# Table of bulk modulus, Young's modulus and mean nearest-neighbour distance for crystals that contain boron

The bulk modulus, Young's modulus and mean nearest-neighbour distance given here for 9 crystals that contain boron are results of MACE-MPA-0 calculations run in MACE.

```
crystal	structure	bulk modulus (GPa)	Young's modulus (GPa)	mean nearest-neighbour distance (Å)
B2SeC	I-42d	202	310	1.79
AlInBAs3	P3m1	69	69	2.34
AlInB2O6	R-3	182	251	1.52
AlB3Sb2As2	Pm	87	95	2.22
CoRuB2	P2_1/m	323	218	2.04
AlIn2B3N6	Cm	137	122	1.63
Al3BP2N2	P-4m2	126	177	1.97
BPSO3	P1	49	113	1.57
Na3Al2AgB2S8	C2	52	55	2.18
```

Among these crystals, the bulk modulus is highest for CoRuB2 (323 GPa) and lowest for BPSO3 (49 GPa). As a tendency, the bulk modulus increases with the Young's modulus. BPSO3 has a higher Young's modulus than AlInBAs3, 113 GPa against 69 GPa. Its bulk modulus is nevertheless lower, 49 GPa against 69 GPa. For the 6 crystals that contain aluminium, the mean bulk modulus is 109 GPa, against 191 GPa for the rest.